Calculated work function and density of states near the Fermi level of films that contain barium

Below you will find 9 films that contain barium, each with its work function and density of states near the Fermi level. These numbers were calculated, not measured: the method is PBE, and the program is SIESTA. A different method, PBEsol, was used earlier to relax the crystal structures.

```json
[
  {"crystal": "BaMn2P2(101)", "crystal structure": "–", "film": "11 Å, P at the surface", "work function (eV)": 3.66, "DOS within 0.2 eV of the Fermi level (states/eV per atom)": 0.7},
  {"crystal": "BaAg2As2(100)", "crystal structure": "I4/mmm", "film": "6.7 Å", "work function (eV)": 3.22, "DOS within 0.2 eV of the Fermi level (states/eV per atom)": 0.4},
  {"crystal": "BaPd2As2(100)", "crystal structure": "I4/mmm", "film": "4.5 Å", "work function (eV)": 3.08, "DOS within 0.2 eV of the Fermi level (states/eV per atom)": 0.5},
  {"crystal": "BaTaS3(10-10)", "crystal structure": "P6_3/mmc", "film": "17.7 Å", "work function (eV)": 2.88, "DOS within 0.2 eV of the Fermi level (states/eV per atom)": 0.3},
  {"crystal": "BaSi2(11-20)", "crystal structure": "P6/mmm", "film": "6.1 Å", "work function (eV)": 2.84, "DOS within 0.2 eV of the Fermi level (states/eV per atom)": 0.5},
  {"crystal": "BaPb3(0001)", "crystal structure": "R-3m", "film": "14.3 Å", "work function (eV)": 2.82, "DOS within 0.2 eV of the Fermi level (states/eV per atom)": 0.4},
  {"crystal": "BaCaSi4(110)", "crystal structure": "C222_1", "film": "19.5 Å", "work function (eV)": 2.32, "DOS within 0.2 eV of the Fermi level (states/eV per atom)": 0.3},
  {"crystal": "Ba3Al2Si2(010)", "crystal structure": "Immm", "film": "12.5 Å", "work function (eV)": 1.80, "DOS within 0.2 eV of the Fermi level (states/eV per atom)": 0.6},
  {"crystal": "BaLu2Zr(11-20)", "crystal structure": "P-6m2", "film": "3.5 Å", "work function (eV)": 1.61, "DOS within 0.2 eV of the Fermi level (states/eV per atom)": 1.6}
]
```

If you compare the density of states near the Fermi level with the work function, no clear pattern shows up in this table.